## The substitution energy, change in volume per atom and distance to the site's neighbours of phosphorus-doped crystals that contain tin as calculated

This table holds calculated substitution energy, change in volume per atom and distance to the site's neighbours for 8 phosphorus-doped crystals that contain tin. I ran the calculations in the unnamed code at the PBE level.

```
crystal    crystal structure                     defect  substitution energy (eV)  change in volume (%)  mean distance to neighbours (Å)
Si5Sn                   P3m1  P-doped, cell of 24 atoms                      0.36                  -0.5                             2.48
Si4GeSnC4                 Cm  P-doped, cell of 30 atoms                      1.47                  -0.4                             1.85
Si2Ge5Sn                P3m1  P-doped, cell of 32 atoms                      0.02                  -1.7                             2.45
Si7Sn                  P-43m  P-doped, cell of 32 atoms                      0.38                  -0.7                             2.37
SnSiO4                C222_1  P-doped, cell of 24 atoms                      4.47                   5.0                             2.26
CdCu2SnS4              I-42m  P-doped, cell of 32 atoms                      1.05                   0.0                             2.38
Ge15Sn                    Cm  P-doped, cell of 32 atoms                      0.42                  -0.4                             2.46
GeSn7                  P-43m  P-doped, cell of 32 atoms                      0.34                   0.1                             2.70
```

I find that a higher substitution energy usually goes with a smaller distance to the site's neighbours here. The tendency does not hold for P-doped Si5Sn and P-doped Si2Ge5Sn. The substitution energy of P-doped Si5Sn is higher (0.36 eV against 0.02 eV), but its distance to the site's neighbours (2.48 Å) is larger than that of P-doped Si2Ge5Sn (2.45 Å). No crystal here has a distance to the site's neighbours above that of P-doped GeSn7 (2.70 Å) or below that of P-doped Si4GeSnC4 (1.85 Å). For the neutral defects listed, the energies are relative to the pure elements, with which atoms are exchanged.